### Gallium-doped crystals, calculated substitution energy, distance to the site's neighbours and change in volume per atom

For 10 gallium-doped crystals, the substitution energy, distance to the site's neighbours and change in volume per atom were computed at the PET-OMat-S level in UPET 0.3.1 and are listed here.

| crystal | crystal structure | defect | substitution energy (eV) | mean distance to neighbours (Å) | change in volume (%) |
|---|---|---|---|---|---|
| Al6C3N2 | R-3m | Ga-doped, cell of 44 atoms | 1.2 | 1.95 | 0.30 |
| HfSiC2 | P3m1 | Ga-doped, cell of 72 atoms | 1.3 | 2.14 | 0.45 |
| Zn5SeS4 | I-4 | Ga-doped, cell of 30 atoms | 1.1 | 2.35 | 0.29 |
| Co4NiSi10 | R-3m | Ga-doped, cell of 45 atoms | 0.3 | 2.40 | 0.59 |
| Si2Ge5Sn | P3m1 | Ga-doped, cell of 32 atoms | -0.2 | 2.43 | -1.60 |
| SiGe | P-3m1 | Ga-doped, cell of 36 atoms | 0.1 | 2.44 | 0.57 |
| PdIrGe | P4/nmm | Ga-doped, cell of 24 atoms | 0.2 | 2.53 | -0.22 |
| MgZn2 | cubic Laves | Ga-doped, cell of 24 atoms | 0.2 | 2.64 | 0.77 |
| Al5Ni3 | C2/m | Ga-doped, cell of 32 atoms | 0.3 | 2.67 | 0.12 |
| BaMg2Al2 | Cm | Ga-doped, cell of 30 atoms | -0.4 | 2.82 | -0.31 |

Crystals with a larger distance to the site's neighbours mostly had a lower substitution energy, though not in every case. The trend did not hold for Ga-doped Al5Ni3 and Ga-doped Si2Ge5Sn: Ga-doped Al5Ni3 had the larger distance to the site's neighbours (2.67 Å, against 2.43 Å for Ga-doped Si2Ge5Sn), but its substitution energy, 0.3 eV, was higher than that of Ga-doped Si2Ge5Sn, -0.2 eV. Of the crystals in the table, Ga-doped HfSiC2 had the highest substitution energy (1.3 eV) and Ga-doped BaMg2Al2 the lowest substitution energy (-0.4 eV). Averaged over the 3 crystals that contain germanium, the substitution energy was 0.0 eV. For the remaining crystals the mean was 0.6 eV.

Each defect was neutral, and atoms were exchanged with the pure elements in computing its energy.